Calculations were carried out with VASP 6.6.1 at the PBEsol level for 9 point defects in crystals that contain oxygen. The outward shift of the neighbours, gap between filled and empty levels and defect formation energy obtained are listed below.

| crystal | crystal structure | defect | mean outward shift of neighbours (Å) | gap between filled and empty levels (eV) | defect formation energy (eV) |
|---|---|---|---|---|---|
| SiGeO4 | Pc | Si-on-Ge antisite, cell of 24 atoms | -0.12 | 4.603 | -3.544 |
| AlGaIn2O6 | R3 | O vacancy (site 1 of 2), cell of 39 atoms | -0.03 | 1.490 | 4.617 |
| HfSn3O8 | C2/m | O vacancy (site 3 of 3), cell of 35 atoms | -0.06 | 1.687 | 4.239 |
| Al2SnPbO6 | R3 | Sn vacancy, cell of 39 atoms | 0.22 | 0.116 | 4.928 |
| ZrO2 | Ccce | O vacancy, +2% biaxial strain in the (110) plane, cell of 23 atoms | -0.04 | 0.997 | 0.776 |
| AlAgO2 | P6_3/mmc | Al-on-Ag antisite, cell of 32 atoms | -0.09 | 0.000 | -1.022 |
| Zn2SnO4 | spinel | O vacancy, cell of 27 atoms | 0.04 | 0.610 | 2.654 |
| La3YO6 | P3m1 | O vacancy (site 4 of 6), cell of 29 atoms | 0.09 | 0.764 | 6.529 |
| AlInO3 | C2/m | O vacancy (site 1 of 3), cell of 29 atoms | 0.08 | 2.233 | 4.703 |

Among the crystals listed, the defect formation energy is highest for the O vacancy in La3YO6, at 6.529 eV, and lowest for the Si-on-Ge antisite in SiGeO4, at -3.544 eV. Where the outward shift of the neighbours is larger, the defect formation energy is mostly higher too. The Sn vacancy in Al2SnPbO6 goes against this: its outward shift of the neighbours is larger than that of the O vacancy in La3YO6 (0.22 Å against 0.09 Å), yet its defect formation energy is lower (4.928 eV against 6.529 eV).